Computed distance to the site's neighbours and change in volume per atom across a set of vanadium-doped crystals

For each of 18 vanadium-doped crystals, the following table gives the distance to the site's neighbours and change in volume per atom as calculated with PET-MAD-S 1.6 in UPET 0.3.1.

```
crystal    crystal structure                                                               defect  mean distance to neighbours (Å)  change in volume (%)
Ti2CN                 P4/mmm                                            V-doped, cell of 32 atoms                            2.121                  -0.7
TaWMoN3                 P3m1                                            V-doped, cell of 24 atoms                            2.145                  -1.2
Ru                       hcp                                            V-doped, cell of 36 atoms                            2.668                  -0.1
HfC                rock salt                                            V-doped, cell of 32 atoms                            2.229                  -1.8
OsO2                P4_2/mnm                                            V-doped, cell of 24 atoms                            1.936                  -0.9
TaNb2N3                P-6m2  V-doped, +1.5% biaxial strain in the (0001) plane, cell of 24 atoms                            2.216                  -0.7
TaW2MoN4               P-3m1                                            V-doped, cell of 32 atoms                            2.167                  -1.0
W2MoN3                    Cm                                            V-doped, cell of 36 atoms                            2.162                  -0.7
Ti4Nb3Al9             P4/mmm                                            V-doped, cell of 32 atoms                            2.796                  -0.8
ReO3               ReO3 type                                            V-doped, cell of 32 atoms                            1.879                  -0.9
TiN                rock salt                                            V-doped, cell of 32 atoms                            2.114                  -0.6
WSi2                  I4/mmm                                            V-doped, cell of 27 atoms                            2.569                  -0.8
TiTaNb2C2               P3m1                                            V-doped, cell of 24 atoms                            2.087                  -1.2
Hf2Au                 I4/mmm  V-doped, −0.75% biaxial strain in the (001) plane, cell of 27 atoms                            3.025                  -0.9
TaSiGe                P3_212                                            V-doped, cell of 27 atoms                            2.692                  -1.1
Re3MoO12                Pmmm                                            V-doped, cell of 32 atoms                            1.871                  -0.2
TiNbC2                  R-3m                                            V-doped, cell of 28 atoms                            2.142                  -0.8
HfWO4                   Cmmm                                            V-doped, cell of 24 atoms                            2.027                  -1.4
```

Across the table, the distance to the site's neighbours ranges from 1.871 Å for V-doped Re3MoO12 to 3.025 Å for V-doped Hf2Au. Within this set, the distance to the site's neighbours does not follow the change in volume per atom in any obvious way. The 4 crystals that contain oxygen have a mean distance to the site's neighbours of 1.928 Å, compared with 2.367 Å for the rest.